Formation energy, effective hole mass, band gap and effective electron mass of crystals of four elements: calculated values

We calculated the formation energy, effective hole mass, band gap and effective electron mass of 13 crystals of four elements with r2SCAN, running GPAW, and the values are set out in the table below.

| crystal | structure | formation energy (eV/atom) | hole mass (mₑ) | band gap (eV) | electron mass (mₑ) |
|---|---|---|---|---|---|
| Cd6TeSeS4 | P3m1 | -0.7401 | 0.31 | 0.296 | 0.120 |
| CdPbTeS | R3m | -0.5312 | 0.46 | 0.498 | 0.195 |
| AlIn2SbP2 | Imm2 | -0.3550 | 0.17 | 0.691 | 0.098 |
| LiLuRhSb | F-43m | -0.9006 | 0.23 | 0.736 | 0.321 |
| Hg2PbTe2Se | Cm | -0.3028 | 0.54 | 0.744 | 0.186 |
| ZnCd3Te2Se2 | Amm2 | -0.6407 | 0.22 | 0.917 | 0.097 |
| Hf2TaIrO8 | Cmm2 | -2.8779 | 1.86 | 1.136 | 0.647 |
| MgZn5Al4N8 | C2 | -0.6946 | 1.33 | 1.728 | 0.295 |
| CsGeI2Br | Pmmm | -1.1179 | 0.32 | 1.757 | 0.203 |
| CdAgAsS3 | Cc | -0.3928 | 1.13 | 1.926 | 0.441 |
| ScAlIn2N4 | C2/m | -0.7396 | 0.49 | 2.006 | 0.207 |
| Hf2SiPbO8 | Pm | -2.7027 | 2.11 | 2.021 | 0.484 |
| MgTi2ZnO6 | C2/c | -2.8278 | 3.55 | 3.979 | 2.518 |

Crystals with a larger effective electron mass tended to have a lower formation energy. One exception was CdAgAsS3: its effective electron mass was larger than that of Cd6TeSeS4 (0.441 mₑ against 0.120 mₑ), yet its formation energy, -0.3928 eV/atom, was higher than the -0.7401 eV/atom of Cd6TeSeS4.